The table lists the defect formation energy, outward shift of the neighbours and maximum shift of a host atom of 10 point defects in crystals that contain sulfur, calculated with PET-OMat-S+D3(BJ) in UPET.

| crystal | crystal structure | defect | defect formation energy (eV) | mean outward shift of neighbours (Å) | max. shift of a host atom (Å) |
|---|---|---|---|---|---|
| Sb2TeSeS | R3m | Se-on-S antisite, cell of 35 atoms | 0.16 | 0.06 | 0.06 |
| Cu3TeS3Cl | R3m | Cu vacancy, cell of 31 atoms | 0.37 | -0.07 | 0.15 |
| Sb2S3 | R-3m | Sb vacancy, −0.5% biaxial strain in the (0001) plane, cell of 34 atoms | 1.32 | 0.04 | 0.12 |
| Al2SeS | – | Al vacancy (next to 1 Al and 3 Se), sheet, cell of 35 atoms | 1.87 | -0.69 | 1.18 |
| SbSI | Pnma | Sb vacancy, cell of 23 atoms | 2.27 | -0.38 | 0.87 |
| GaIn3Se3S | P3m1 | In vacancy (site 1 of 3), cell of 31 atoms | 2.33 | -0.80 | 1.34 |
| W4Se3S5 | P3m1 | Se vacancy (site 3 of 3), cell of 35 atoms | 3.08 | -0.06 | 0.07 |
| WMo3S8 | Pmm2 | S vacancy (site 4 of 4), cell of 23 atoms | 3.46 | -0.01 | 0.04 |
| MgZn5Se3S3 | P3m1 | Se vacancy (site 3 of 3), cell of 35 atoms | 3.50 | -0.34 | 0.66 |
| WMoS4 | P-6m2 | W vacancy, cell of 23 atoms | 6.37 | -0.03 | 0.06 |

Of all entries, the maximum shift of a host atom is largest for the In vacancy in GaIn3Se3S, at 1.34 Å, and smallest for the S vacancy in WMo3S8, at 0.04 Å. Maximum shift of a host atom and outward shift of the neighbours mostly move in opposite directions in this set. The Sb vacancy in Sb2S3 and the W vacancy in WMoS4 do not follow this: the Sb vacancy in Sb2S3 has the larger maximum shift of a host atom (0.12 Å against 0.06 Å), but its outward shift of the neighbours is larger (0.04 Å against -0.03 Å). Averaged over the 3 crystals that contain tungsten, the maximum shift of a host atom is 0.06 Å, against 0.63 Å for the rest.